**Results for crystals that contain tantalum: minimum optical phonon frequency and volume per atom**

For 10 crystals that contain tantalum, the minimum optical phonon frequency and volume per atom were calculated with SevenNet-0, using SevenNet, and are collected in the table below. The mean atomic mass is simply worked out from the formula, not obtained from the calculations.

| crystal | mean atomic mass (u) | min. optical phonon at Γ (cm⁻¹) | volume per atom (Å³) |
|---|---|---|---|
| TaAlSi2O8 (I-4m2) | 33 | -155.5 | 9.96 |
| TaVRu2O8 (Cmm2) | 47 | 96.1 | 11.15 |
| TiTaNbO6 (C2/m) | 46 | 33.3 | 11.81 |
| Ta2NbVO8 (Cmm2) | 53 | 68.7 | 12.07 |
| Ca2TiTaO6 (P4/mmm) | 40 | -76.3 | 12.54 |
| RbNaTa2O6 (Amm2) | 57 | 54.4 | 13.12 |
| TaNbV2O10 (P4) | 38 | 48.9 | 14.00 |
| TaRh3 (Cu3Au type) | 122 | 64.6 | 14.88 |
| TaVPC (P-6m2) | 69 | -94.5 | 15.65 |
| Ta2S5 (Cmmm) | 75 | -128.2 | 24.91 |

Of the crystals in the table, TaVRu2O8 has the highest minimum optical phonon frequency (96.1 cm⁻¹) and TaAlSi2O8 has the lowest minimum optical phonon frequency (-155.5 cm⁻¹). Sorting the crystals by minimum optical phonon frequency leaves the mean atomic mass without any clear order, so the two appear unrelated in this set. The 3 crystals that contain niobium have a mean minimum optical phonon frequency of 50.3 cm⁻¹. For the others, the mean is -34.2 cm⁻¹. The phonon frequencies in the table follow one convention: a negative number stands for an imaginary frequency, and an imaginary frequency means that the structure is unstable in this form. Not all of these crystals are known to exist outside of calculations, and results of this kind do not decide whether they can be made.